**Calculated band gap and electron affinity of films with (11-20) faces**

We calculated the band gap and electron affinity of 7 films with (11-20) faces with PBEsol, using Quantum ESPRESSO 7.5, and collected the results in the table below.

| crystal | crystal structure | film | band gap (eV) | electron affinity (eV) |
|---|---|---|---|---|
| Zn4CdTe5(11-20) | R3m | 8.7 Å | 1.71 | 3.5 |
| AuAsTe2(11-20) | P3m1 | 7.0 Å | 0.15 | 4.5 |
| AlB3N4(11-20) | P3m1 | 4.0 Å | 1.68 | 3.6 |
| Ca2BrCl3(11-20) | P-6m2 | 4.7 Å | 4.73 | 2.0 |
| CdZnS2(11-20) | R3m | 11.8 Å | 1.80 | 4.2 |
| Al3GaInP5(11-20) | R3m | 7.8 Å | 1.25 | 4.3 |
| GeSnSeS(11-20) | R3m | 8.0 Å | 0.74 | 4.0 |

As a rule of thumb for this table, the larger the band gap, the smaller the electron affinity, although the trend is not strict. The trend does not hold for CdZnS2(11-20) and AlB3N4(11-20). The band gap is 1.80 eV for CdZnS2(11-20) and 1.68 eV for AlB3N4(11-20), while the electron affinity is 4.2 eV for CdZnS2(11-20), which is larger than the 3.6 eV of AlB3N4(11-20). The electron affinity is largest for AuAsTe2(11-20) (4.5 eV) and smallest for Ca2BrCl3(11-20) (2.0 eV).